**Crystals of space group Im-3m: density and volume per atom**

The density and volume per atom given here for 13 crystals of space group Im-3m are computed values. They come from PBE calculations carried out with VASP. Unlike the other columns, the mean atomic mass is not computed. It is fixed by the composition.

```
crystal	mean atomic mass (u)	density (g/cm³)	volume per atom (Å³)
Be	9.0	1.40	10.70
Li7Si	9.6	0.98	16.23
TiH3	12.7	3.28	6.44
Ca3H4	17.8	1.87	15.77
MoH4	20.0	4.52	7.34
CaF7	21.6	3.25	11.06
Si7B	25.9	3.17	13.56
Si6As	34.8	2.25	25.69
SbS4	50.0	3.53	23.51
Al4Ir	60.0	5.19	19.19
TlRh4	123.2	9.90	20.67
Li3Au5	125.7	12.81	16.30
GaIr4	167.7	16.01	17.40
```

There is a tendency for mean atomic mass and volume per atom to move in the same direction. Crystals with a higher mean atomic mass mostly show a larger volume per atom. Compare Li3Au5 with Si6As. The mean atomic mass is 125.7 u for Li3Au5 and 34.8 u for Si6As. The volume per atom, however, is 16.30 Å³ for Li3Au5 and 25.69 Å³ for Si6As, so that of Li3Au5 is smaller.